## Table of gap between filled and empty levels and distance to the site's neighbours for point defects in crystals that contain oxygen

For each of 8 point defects in crystals that contain oxygen the table gives gap between filled and empty levels and distance to the site's neighbours from PBEsol calculations run in the unnamed plane-wave code.

| crystal | crystal structure | defect | gap between filled and empty levels (eV) | mean distance to neighbours (Å) |
|---|---|---|---|---|
| ScGaIn2O6 | R3 | Cd-doped, cell of 40 atoms | 0.000 | 2.22 |
| ScGa2InO6 | R3 | Ge-doped, cell of 40 atoms | 0.000 | 1.99 |
| Ba2ZrSnO6 | Fm-3m | Sb-doped, cell of 40 atoms | 0.000 | 2.11 |
| Zr3Ti2Pb5O15 | Cm | Ga-doped, cell of 25 atoms | 0.295 | 1.98 |
| ZrO2 | Pca2_1 | 25% Nb | 0.000 | 2.11 |
| MoBi6O12 | R-3 | 4.17% S | 1.613 | 2.58 |
| Mg2ZnO3 | P-3m1 | Cd-doped, cell of 36 atoms | 1.985 | 2.21 |
| Li5TaO5 | C2/m | W-doped, cell of 66 atoms | 0.043 | 1.97 |

Here the gap between filled and empty levels gives no clear indication of the distance to the site's neighbours.